Table of formation energy, minimum direct gap, volume per atom and effective hole mass for crystals that contain tellurium

This table holds formation energy, minimum direct gap, volume per atom and effective hole mass for 12 crystals that contain tellurium. The values come from PBEsol calculations run in VASP.

```
crystal,formation energy (eV/atom),minimum direct gap (eV),volume per atom (Å³),hole mass (mₑ)
Mg3CdTe4 (Cm),-0.71,1.76,33.62,0.36
Rb2TeBr3Cl3 (R3m),-1.26,2.42,32.09,1.62
Zn2Pb2Te2SeS (P3m1),-0.34,1.27,32.07,0.49
Mg3Zn3Cd2Te8 (Cmm2),-0.54,1.39,31.45,0.26
Mg3Cd2Te2Se3 (R3m),-0.81,0.52,29.51,0.30
ZnAg2SiTe4 (I-4),-0.13,0.59,28.97,0.16
ZnCd3TeSe3 (P3m1),-0.52,0.48,28.17,0.18
Mg6Te2Se3S (P3m1),-1.09,1.50,27.72,0.51
Mg4TeSeS2 (P-4m2),-1.18,1.73,25.84,0.66
GaCu2BTe4 (I-4),-0.03,0.94,23.91,0.17
Ga4Te2SeS (Cm),-0.31,0.75,23.91,0.24
ZrTeO4 (Cmmm),-2.19,1.67,13.49,2.61
```

The highest formation energy in the table belongs to GaCu2BTe4, at -0.03 eV/atom. At the other end is ZrTeO4, with -2.19 eV/atom. Crystals with a higher formation energy mostly have a smaller effective hole mass. The tendency does not hold for Zn2Pb2Te2SeS and Mg3Zn3Cd2Te8. The formation energy of Zn2Pb2Te2SeS is higher, at -0.34 eV/atom against -0.54 eV/atom, but its effective hole mass is larger: 0.49 mₑ against 0.26 mₑ. The 4 crystals that contain zinc have a mean formation energy of -0.38 eV/atom. The others average -0.95 eV/atom.